For 8 crystals of space group R3m, the volume per atom, maximum zone-centre phonon frequency without LO shift and elastic constant C44 were calculated with PET-OMat-S, using UPET. The results are given in the following table. Mean atomic masses follow from the formulas alone and are not part of the computed results.

```
crystal     volume per atom (Å³)  max. phonon at Γ, no LO shift (cm⁻¹)  mean atomic mass (u)  C44 (GPa)
Ga4InSb4As                  30.1                                 211.5                  95.6       22.9
CuSnTeSe                    23.6                                 148.7                  97.2       21.7
HfTiGe                      20.0                                 277.0                  99.7       73.1
CoCuPt2                     13.8                                 261.7                 128.2       59.7
TiTaAl3Ni3                  13.8                                 325.7                  60.7       46.2
Ga4InN5                     12.6                                 687.9                  46.4       77.8
Ta2Si3C5                    12.0                                 804.7                  50.6       61.4
HfTaNb2C4                   11.6                                 668.4                  74.2      200.4
```

The elastic constant C44 ranges from 21.7 GPa for CuSnTeSe to 200.4 GPa for HfTaNb2C4. The data indicate that a smaller volume per atom is usually found alongside a higher elastic constant C44. One departure from this concerns HfTiGe and CoCuPt2. Although the elastic constant C44 of HfTiGe is higher, at 73.1 GPa against 59.7 GPa, its volume per atom is larger, at 20.0 Å³ against 13.8 Å³.